Mean nearest-neighbour distance and work function of films with (110) faces

Calculations with PBEsol in GPAW 26.7.0 gave the mean nearest-neighbour distance and work function of 19 films with (110) faces, which are collected in the table.

| crystal | crystal structure | film | mean nearest-neighbour distance (Å) | work function (eV) |
|---|---|---|---|---|
| Na3Bi(110) | Fm-3m | 10.7 Å | 3.1839 | 3.3 |
| Mg2ZnHgO4(110) | – | 8 Å, Hg at the surface | 2.0881 | 3.5 |
| MgSc(110) | CsCl type | 12.6 Å | 3.0437 | 3.8 |
| TiTaC2(110) | P4/mmm | 8.8 Å | 2.1200 | 3.9 |
| LiMgGa4Ir2(110) | – | 8 Å, Mg at the surface | 2.5828 | 3.9 |
| Ta5Nb3W2C10(110) | – | 11 Å, W at the surface | 2.1481 | 4.0 |
| TaAl(110) | P4/mmm | 9.9 Å | 2.7826 | 4.2 |
| WMoSi4(110) | – | 9 Å, Mo at the surface | 2.5289 | 4.3 |
| LiGa2Ir(110) | Heusler | 10.6 Å | 2.5617 | 4.4 |
| VFe(110) | CsCl type | 8.0 Å | 2.3820 | 4.6 |
| Al2CoCu(110) | P4/mmm | 8.0 Å | 2.4368 | 4.8 |
| AlPd(110) | CsCl type | 8.6 Å | 2.5770 | 4.8 |
| Al3NiCuPt(110) | P4mm | 4.2 Å | 2.4937 | 4.8 |
| SrB6(110) | Pm-3m | 8.9 Å | 1.8672 | 4.9 |
| CoNiSi4(110) | I4_1/amd | 5.7 Å | 2.2933 | 5.0 |
| FeRh(110) | CsCl type | 8.4 Å | 2.5349 | 5.0 |
| Fe2CoNi(110) | P4/mmm | 6.1 Å | 2.3862 | 5.0 |
| FePt(110) | P4/mmm | 3.8 Å | 2.5649 | 5.1 |
| AlIr(110) | – | 11 Å, Al at the surface | 2.5422 | 5.1 |

The mean nearest-neighbour distance ranges from 1.8672 Å for SrB6(110) to 3.1839 Å for Na3Bi(110). The mean nearest-neighbour distance does not follow the work function in any evident way here.